For 10 films that contain aluminium, the ionisation energy and minimum direct gap were calculated with PBEsol. The program used was VASP. The table below shows the results.

| crystal | crystal structure | film | ionisation energy (eV) | minimum direct gap (eV) |
|---|---|---|---|---|
| Al4InP5(11-20) | R3m | 7.8 Å | 5.660 | 1.49 |
| Al2AsP(11-20) | P3m1 | 7.9 Å | 5.696 | 1.70 |
| Al2SbAs(11-20) | P3m1 | 4.2 Å | 5.484 | 1.73 |
| AlGa5N6(10-10) | P31m | 14.3 Å | 5.987 | 2.10 |
| AlAs(110) | zinc blende | 8.0 Å | 5.398 | 1.54 |
| Al3AsP2(010) | Imm2 | 11.8 Å | 5.497 | 1.52 |
| GaAlN2(100) | Pmn2_1 | 7.9 Å | 5.791 | 2.22 |
| Al3Sb2As(11-20) | P3m1 | 10.6 Å | 4.975 | 0.76 |
| Al3In2P5(11-20) | R3m | 4.0 Å | 5.771 | 2.15 |
| AlCuO2(11-20) | P6_3/mmc | 5.7 Å | 4.847 | 1.58 |

In general, the minimum direct gap is larger where the ionisation energy is higher, although there are exceptions. The tendency does not hold for Al4InP5(11-20) and AlCuO2(11-20). For Al4InP5(11-20), the ionisation energy is 5.660 eV and the minimum direct gap is 1.49 eV. For AlCuO2(11-20), they are 4.847 eV and 1.58 eV. So Al4InP5(11-20) has the higher ionisation energy but the smaller minimum direct gap. If we take the 5 crystals that contain arsenic, their average minimum direct gap is 1.45 eV. The remaining crystals average 1.91 eV. The minimum direct gap is largest for GaAlN2(100), at 2.22 eV, and smallest for Al3Sb2As(11-20), at 0.76 eV.